This table holds calculated longitudinal speed of sound, formation energy and Debye temperature for 13 crystals that contain tantalum, obtained with r2SCAN in the unnamed plane-wave code.

```
crystal	longitudinal speed of sound (km/s)	formation energy (eV/atom)	elastic Debye temperature (K)
TaCuW2 (P4mm)	4.878	0.16	340.79
Ta8Ni3Pt (P422)	4.873	-0.31	338.69
TaVC2 (P-3m1)	7.348	-0.33	646.01
Ta2NbP3 (P-3m1)	5.714	-0.56	411.95
TiTaRu2 (P4/mmm)	5.598	-0.61	374.92
Ta3NbC4 (I4/mmm)	7.100	-0.73	628.82
TiTaNb2C4 (I-4m2)	8.332	-0.83	750.00
ZrTaC2 (P-3m1)	7.372	-0.91	644.74
Ti2TaNbC4 (P4/mmm)	8.558	-0.93	781.98
Ta2MoN3 (P-6)	6.370	-0.95	504.66
TaNbP2 (Imm2)	6.348	-1.06	471.62
Mg2TaSb3O12 (Cmm2)	7.134	-2.24	595.73
Mg2TaO3 (P-3m1)	6.887	-2.48	613.49
```

Of all entries, the longitudinal speed of sound was highest for Ti2TaNbC4 (8.558 km/s) and lowest for Ta8Ni3Pt (4.873 km/s). On the whole, the Debye temperature rose with the longitudinal speed of sound, though not in every case.

ZrTaC2 and TaVC2 went against this. ZrTaC2 had the higher longitudinal speed of sound, 7.372 km/s against 7.348 km/s, but its Debye temperature, 644.74 K, was lower than the 646.01 K of TaVC2. For the crystals that contain carbon, 5 in all, the mean longitudinal speed of sound came to 7.742 km/s. The others averaged 5.975 km/s.